For 13 crystals that contain zirconium, I calculated the elastic constant C13 and effective electron mass with r2SCAN in the unnamed plane-wave code, and the results are in the table below.

```
crystal,C13 (GPa),electron mass (mₑ)
Zr2GeSnO8 (I-42m),127.95,0.475
Zr4HfO10 (I4/m),104.22,0.898
ZrHfGe2O8 (I-4),142.24,1.037
ZrCdN2 (P3m1),93.48,0.276
Ba2ZrSnO6 (P4/mmm),89.72,0.328
Ba3ZrHf2O9 (P4/mmm),86.18,0.547
Ca2ZrTiO6 (P4/mmm),88.76,0.642
ZrCdO3 (R3c),124.31,0.421
MgZrN2 (P3m1),73.90,0.844
ZrGeO4 (I-4m2),143.74,0.588
KLaZr2O6 (P4/mmm),102.40,0.610
ZrHfTiGeO8 (I-4),130.93,2.334
Ba3ZrHf2O9 (P-3m1),104.29,0.506
```

I can't see any clear relation between the elastic constant C13 and the effective electron mass in this table. Taking the 4 crystals that contain germanium, the mean elastic constant C13 is 136.22 GPa, against 96.36 GPa for the rest. Looking at elastic constant C13, ZrGeO4 comes out highest at 143.74 GPa and MgZrN2 lowest at 73.90 GPa.